## Computed maximum zone-centre phonon frequency without LO shift and minimum direct gap for a set of crystals of 5 elements

For 7 crystals of 5 elements, the maximum zone-centre phonon frequency without LO shift and minimum direct gap were calculated with PBE using VASP 6.6.1, and the results are collected in the table below.

| crystal | structure | max. phonon at Γ, no LO shift (cm⁻¹) | minimum direct gap (eV) |
|---|---|---|---|
| KCdCO3F | P-6m2 | 1415.16 | 1.74 |
| BaSrHfTiO6 | F-43m | 784.66 | 2.41 |
| SrLaTaZnO6 | F-43m | 827.47 | 2.72 |
| BaSrHfSnO6 | Pmmm | 758.88 | 3.26 |
| BaCaYPO6 | F-43m | 777.25 | 4.31 |
| CuAg2TeS3I | Cm | 313.59 | 0.73 |
| KLiTaNbO6 | C2 | 748.96 | 3.80 |

No clear trend links the minimum direct gap to the maximum zone-centre phonon frequency without LO shift across this set. For the 3 entries that contain barium, the mean minimum direct gap comes to 3.33 eV. For all other entries it is 2.25 eV.